**Results for crystals that contain molybdenum: density of states near the Fermi level and Fermi velocity**

The following table gives 9 crystals that contain molybdenum together with their density of states near the Fermi level and Fermi velocity, as obtained from WC calculations run in GPAW 26.7.0. Before these calculations, the structures had been relaxed with another method, PBE. The column with the mean atomic mass follows from the formula alone, not from the calculations.

| crystal | DOS within 0.2 eV of the Fermi level (states/eV per atom) | mean Fermi velocity (×10⁵ m/s) | mean atomic mass (u) |
|---|---|---|---|
| NbMoN2 (P-6m2) | 0.455 | 4.798 | 54.2 |
| WMoN2 (P4/mmm) | 0.766 | 5.198 | 77.0 |
| MoN (NiAs type) | 0.480 | 6.791 | 55.0 |
| CrMoCN (R3m) | 0.402 | 3.432 | 43.5 |
| TiMoCN (R3m) | 0.396 | 5.173 | 42.5 |
| WMoN2 (P-6m2) | 0.548 | 6.135 | 77.0 |
| NbMo (Cmmm) | 0.639 | 7.498 | 94.4 |
| TaMoN2 (P-6m2) | 0.462 | 4.723 | 76.2 |
| VMoN2 (P-6m2) | 0.478 | 4.203 | 43.7 |

The Fermi velocity follows the mean atomic mass fairly well here. In most pairs of crystals, the one with the higher mean atomic mass also has the higher Fermi velocity. One exception is worth pointing out: WMoN2 (P4/mmm) has a higher mean atomic mass than MoN (77.0 u against 55.0 u), but its Fermi velocity is lower, 5.198 ×10⁵ m/s compared with 6.791 ×10⁵ m/s. Comparing TaMoN2 with TiMoCN gives another counterexample. The mean atomic mass of TaMoN2, at 76.2 u, is higher than the 42.5 u of TiMoCN, whereas its Fermi velocity, at 4.723 ×10⁵ m/s, is lower than the 5.173 ×10⁵ m/s found for TiMoCN. The Fermi velocity ranges from 3.432 ×10⁵ m/s for CrMoCN up to 7.498 ×10⁵ m/s for NbMo.